Values: minimum direct gaps of 10 crystals of space group C2/m, obtained from GLLB-SC calculations run in GPAW 26.7.0. Structures: relaxed with PBE+D3(BJ) before these calculations. The mean atomic mass is not a calculated result but follows from the formula.

| crystal | minimum direct gap (eV) | mean atomic mass (u) |
|---|---|---|
| W2Se3S | 1.666 | 106 |
| ZrHfSe4 | 0.719 | 98 |
| Hf3Se2S4 | 1.665 | 91 |
| BiS2 | 2.194 | 91 |
| As2Te2S | 0.425 | 87 |
| PtSnS4 | 1.675 | 74 |
| Sb2S3 | 1.704 | 68 |
| ZrHfS4 | 1.708 | 66 |
| ZrHfO4 | 7.552 | 56 |
| MgZnCl4 | 7.098 | 39 |

The minimum direct gap mostly falls as the mean atomic mass rises: a higher mean atomic mass tends to come with a smaller minimum direct gap. The trend fails for W2Se3S against As2Te2S. With the higher mean atomic mass (106 u against 87 u), W2Se3S has the larger minimum direct gap (1.666 eV against 0.425 eV). BiS2 and PtSnS4 form one more exception, as BiS2 has the higher mean atomic mass of the two (91 u and 74 u) but a larger minimum direct gap (2.194 eV and 1.675 eV).